## Films with (10-10) faces that contain tungsten: mean nearest-neighbour distance and surface energy

For this report, 9 films with (10-10) faces that contain tungsten were studied. Their mean nearest-neighbour distance and surface energy, as calculated with PET-OMat-S in UPET 0.3.1, are shown in the table.

| crystal | crystal structure | film | mean nearest-neighbour distance (Å) | surface energy (J/m²) |
|---|---|---|---|---|
| Al5W(10-10) | P6_322 | 12.6 Å | 2.71 | 1.992 |
| NbW2(10-10) | P-3m1 | 15.6 Å | 2.70 | 3.266 |
| TaW6(10-10) | R-3 | 3.4 Å | 2.55 | 3.295 |
| TiWGe(10-10) | P-62m | 6.1 Å | 2.55 | 2.131 |
| Cu5W(10-10) | P6_322 | 3.9 Å | 2.46 | 1.833 |
| TaW2N3(10-10) | P-62m | 12.9 Å | 2.16 | 1.823 |
| WMoC2(10-10) | P-3m1 | 5.1 Å | 2.12 | 2.208 |
| TiWN2(10-10) | P-3m1 | 4.9 Å | 2.07 | 1.497 |
| WN(10-10) | wurtzite | 7.5 Å | 1.99 | 1.198 |

There is a general tendency for the mean nearest-neighbour distance and the surface energy to rise together, so a larger mean nearest-neighbour distance usually comes with a higher surface energy. Al5W(10-10) departs from this tendency: its mean nearest-neighbour distance is larger than that of TaW6(10-10) (2.71 Å against 2.55 Å), yet its surface energy is lower (1.992 J/m² against 3.295 J/m²). Al5W(10-10) and NbW2(10-10) have nearly the same mean nearest-neighbour distance (2.71 Å and 2.70 Å), but their surface energy is clearly different, 1.992 J/m² for Al5W(10-10) and 3.266 J/m² for NbW2(10-10).